## Calculated elastic constant C11 and Debye temperature of crystals of space group P-3m1

For 12 crystals of space group P-3m1, the elastic constant C11 and Debye temperature given here were obtained from PET-OMat-S calculations carried out with UPET. Unlike the other columns, the mean atomic mass is derived from the formula rather than calculated.

| crystal | C11 (GPa) | mean atomic mass (u) | elastic Debye temperature (K) |
|---|---|---|---|
| CoNi2 | 357.06 | 58.77 | 494.4 |
| Sn3SeS2 | 84.73 | 83.20 | 238.0 |
| Mg3As2 | 98.43 | 44.55 | 301.9 |
| ZrCrN2 | 359.12 | 42.81 | 643.4 |
| Cu2AuBi3 | 85.40 | 158.50 | 145.2 |
| ZrMoN2 | 392.96 | 53.80 | 636.1 |
| Nb2AlAsS4 | 145.50 | 51.99 | 359.0 |
| Mg3Sb2 | 68.42 | 63.29 | 214.5 |
| TiCrAlC | 279.46 | 34.71 | 688.1 |
| ZrWN2 | 479.53 | 75.77 | 612.4 |
| Ti4Cr2CN | 215.53 | 40.18 | 306.6 |
| Ti3Al2Mo | 219.22 | 48.92 | 417.9 |

The elastic constant C11 and the Debye temperature tend to rise together: where the elastic constant C11 is higher, the Debye temperature is mostly higher too. ZrWN2 and TiCrAlC go against this: ZrWN2 has the higher elastic constant C11 of the two (479.53 GPa against 279.46 GPa), yet its Debye temperature is lower (612.4 K against 688.1 K).

Averaged over the 3 entries that contain zirconium, the Debye temperature is 630.6 K, compared with 351.7 K for the rest. Going down the group in the series ZrCrN2 643.4 K, ZrMoN2 636.1 K, ZrWN2 612.4 K, the Debye temperature falls at each step. At one end of the range stands TiCrAlC, whose Debye temperature of 688.1 K is the highest in the table, and at the other end Cu2AuBi3, with 145.2 K.